# Values of formation energy and density for crystals of space group P4/mmm that contain chlorine

The formation energy and density shown here for 12 crystals of space group P4/mmm that contain chlorine come from MACE-MPA-0 calculations run in MACE.

```
crystal    formation energy (eV/atom)  density (g/cm³)
Na2BrCl                         -1.65              2.8
K2SrSnCl6                       -1.89              2.3
CsPbBr2Cl                       -1.52              4.3
Ga3ClO4                         -1.41              5.3
CsSrI2Cl                        -2.00              3.5
K2SnPbCl6                       -1.50              2.9
Sc2BiClO4                       -2.63              4.6
Li2BrCl                         -1.77              2.8
CsCaI2Cl                        -1.97              3.6
CsBaI2Cl                        -2.00              3.3
In3ClO4                         -1.36              6.0
K2ICl                           -1.79              2.5
```

In this table, the density and the formation energy don't seem to be related in any clear way. The 3 crystals that contain oxygen have a mean density of 5.3 g/cm³, the others one of 3.1 g/cm³.